The band gaps shown here for 8 crystals of space group R-3m that contain nitrogen come from PBEsol calculations run in FLEUR. For the structures, we relied on a prior relaxation with HSE06. The mean atomic mass column comes straight from the chemical formula, not from the calculations.

```
crystal  band gap (eV)  mean atomic mass (u)
Li4BrN            1.73                 20.28
Li4IN             1.69                 28.11
LiNbN2            1.05                 31.96
Li4NF             0.81                 10.13
NbAgN2            0.70                 57.20
NbCuN2            0.28                 46.12
SrZrN2            0.20                 51.71
NbAuN2            0.17                 79.47
```

In most cases, the crystals with a higher mean atomic mass show a smaller band gap. Compare Li4IN with Li4NF. Although the mean atomic mass of Li4IN is higher (28.11 u against 10.13 u), its band gap is larger, at 1.69 eV against 0.81 eV. As usual with PBEsol, the calculated band gaps are likely smaller than measured ones.